For 11 zinc vacancies, the defect formation energy and density of states near the Fermi level were calculated with PBEsol. The program used was GPAW. The table below shows the results.

| crystal | crystal structure | defect | defect formation energy (eV) | DOS within 0.4 eV of the Fermi level (states/eV per atom) |
|---|---|---|---|---|
| NaZn13 | Fm-3c | Zn vacancy (12-fold site), cell of 27 atoms | 0.3 | 0.24 |
| ZnAu | CsCl type | Zn vacancy, cell of 31 atoms | 0.2 | 0.25 |
| BaZn2As2 | I4/mmm | Zn vacancy, cell of 24 atoms | 1.3 | 0.28 |
| ZnAg3 | Cu3Au type | Zn vacancy, cell of 31 atoms | 0.8 | 0.29 |
| ScZn12 | I4/mmm | Zn vacancy (14-fold site), cell of 25 atoms | 1.0 | 0.30 |
| LiZn | CsCl type | Zn vacancy, cell of 31 atoms | 0.4 | 0.30 |
| MgZn | P6_3/mmc | Zn vacancy, cell of 35 atoms | 0.4 | 0.31 |
| ZnCu2PbS4 | I-4 | Zn vacancy, cell of 31 atoms | 2.3 | 0.39 |
| NbZn3 | Cu3Au type | Zn vacancy, cell of 31 atoms | 2.5 | 0.44 |
| Zn11Co2 | I-43m | Zn vacancy (site 2 of 3), cell of 25 atoms | 0.9 | 0.49 |
| Ti3Zn3N | Fd-3m | Zn vacancy (6-fold site), cell of 27 atoms | 1.7 | 0.77 |

- In general, the density of states near the Fermi level is higher where the defect formation energy is higher, although there are exceptions.
- The tendency does not hold for the Zn vacancy in BaZn2As2 and the Zn vacancy in MgZn. For the Zn vacancy in BaZn2As2, the defect formation energy is 1.3 eV and the density of states near the Fermi level is 0.28 states/eV per atom. For the Zn vacancy in MgZn, they are 0.4 eV and 0.31 states/eV per atom. So the Zn vacancy in BaZn2As2 has the higher defect formation energy but the lower density of states near the Fermi level.
- Of all crystals in the table, the Zn vacancy in Ti3Zn3N has the highest density of states near the Fermi level and the Zn vacancy in NaZn13 the lowest.

All defects here carry no charge. Their energies refer to atoms exchanged with the pure elements.